**Maximum shift of a host atom and outward shift of the neighbours for a set of point defects in crystals that contain tungsten**

The maximum shift of a host atom and outward shift of the neighbours listed here for 7 point defects in crystals that contain tungsten are calculated values (EAM, LAMMPS 22 Jul 2025).

| crystal | crystal structure | defect | max. shift of a host atom (Å) | mean outward shift of neighbours (Å) |
|---|---|---|---|---|
| Ta8W | I4/mmm | Ta vacancy (8-fold site), cell of 26 atoms | 0.081 | -0.04 |
| TaWMo | I4mm | Mo-on-Ta antisite, cell of 27 atoms | 0.024 | 0.00 |
| W2Mo3 | C2/m | Mo vacancy (site 1 of 2), cell of 24 atoms | 0.074 | -0.05 |
| WMo3 | R-3m | Mo vacancy, cell of 31 atoms | 0.061 | -0.05 |
| TaW5Mo2 | Pm | W vacancy (next to 2 Mo, 2 Ta and 4 W), cell of 31 atoms | 0.083 | -0.06 |
| TaW6Mo | R-3m | Mo vacancy, cell of 31 atoms | 0.064 | -0.05 |
| AgW3 | P2/m | Ag vacancy, cell of 23 atoms | 0.107 | -0.02 |

No consistent trend links outward shift of the neighbours and maximum shift of a host atom in these data. The largest outward shift of the neighbours belongs to the Mo-on-Ta antisite in TaWMo, at 0.00 Å, and the smallest outward shift of the neighbours to the W vacancy in TaW5Mo2, at -0.06 Å.